For 10 crystals that contain palladium, the densities of states near the Fermi level were calculated with PBE using Quantum ESPRESSO, and the results are collected in the following table. Structural relaxation had already been done with PBEsol, and the calculations use those structures. No calculation is needed for the mean atomic mass, which is given by the formula.

```
crystal     structure  DOS within 0.2 eV of the Fermi level (states/eV per atom)  mean atomic mass (u)
PdIr3Si3Ge         Pm                                                       0.23                105.00
Al3Pd2          P-3m1                                                       0.23                 58.76
PdPt3Si3Ge         Pm                                                       0.24                106.07
NiPdSi2        Pmc2_1                                                       0.28                 55.32
PdGe             Pnma                                                       0.29                 89.53
Pd4Si3Ge           R3                                                       0.29                 72.82
Pd2SiGe          P2_1                                                       0.30                 78.39
PdIr2RuGe4         Pm                                                       0.39                110.31
Ti2NiPdSi4         Pm                                                       0.45                 46.65
NiPd2PtSi2      P-4m2                                                       0.50                 87.13
```

Averaged over the 3 crystals that contain nickel, the density of states near the Fermi level is 0.41 states/eV per atom. For the remaining crystals the mean is 0.28 states/eV per atom. No clear relation between mean atomic mass and density of states near the Fermi level appears in this table.